# Surface energy and work function for a set of films with (10-11) faces

The surface energy and work function given here for 21 films with (10-11) faces are calculated values (PBEsol, the unnamed code).

| crystal | crystal structure | film | surface energy (J/m²) | work function (eV) |
|---|---|---|---|---|
| Ti3Sn(10-11) | P6_3/mmc | 3.4 Å | 2.017 | 3.83 |
| ZrO(10-11) | P-62m | 10.4 Å | 1.718 | 3.21 |
| Ir3W(10-11) | P6_3/mmc | 9.7 Å | 3.680 | 5.02 |
| Cu3Ge(10-11) | P6_3/mmc | 12.2 Å | 1.433 | 4.58 |
| Zr3O2(10-11) | R-3c | 9.2 Å | 1.860 | 2.96 |
| MgB2(10-11) | P6/mmm | 12.7 Å | 1.993 | 3.62 |
| Ta6Nb(10-11) | R-3 | 8.2 Å | 2.880 | 4.06 |
| Ta6Al7(10-11) | R-3m | 4.4 Å | 2.227 | 4.19 |
| NbCo6Ge6(10-11) | P6/mmm | 11.2 Å | 1.836 | 4.89 |
| Mo2O3(10-11) | R-3c | 9.7 Å | 2.382 | 3.97 |
| Ta6V7(10-11) | R-3m | 12.8 Å | 2.949 | 4.11 |
| Ti6NO(10-11) | P-31c | 8.0 Å | 2.413 | 3.27 |
| VB2(10-11) | P6/mmm | 11.7 Å | 2.447 | 4.78 |
| TiO(10-11) | P-62m | 7.1 Å | 1.786 | 3.54 |
| FeNi2Pt2(10-11) | R-3m | 6.9 Å | 2.325 | 5.26 |
| IrRu(10-11) | P-3m1 | 9.1 Å | 3.724 | 5.05 |
| Te(10-11) | P3_121 | 16.0 Å | 0.294 | 4.55 |
| Sn4As3(10-11) | R-3m | 10.6 Å | 0.584 | 4.51 |
| Ti(10-11) | P6/mmm | 20.5 Å | 2.211 | 4.05 |
| SnSb2Te2S2(10-11) | R-3m | 3.5 Å | 0.419 | 4.61 |
| HfB2(10-11) | P6/mmm | 10.6 Å | 3.303 | 4.35 |

Of the crystals in the table, FeNi2Pt2(10-11) has the largest work function (5.26 eV) and Zr3O2(10-11) the smallest work function (2.96 eV). Sorting the crystals by work function does not produce any clear ordering in surface energy. A mean work function of 3.39 eV is found for the 5 crystals that contain oxygen, and one of 4.47 eV for the rest.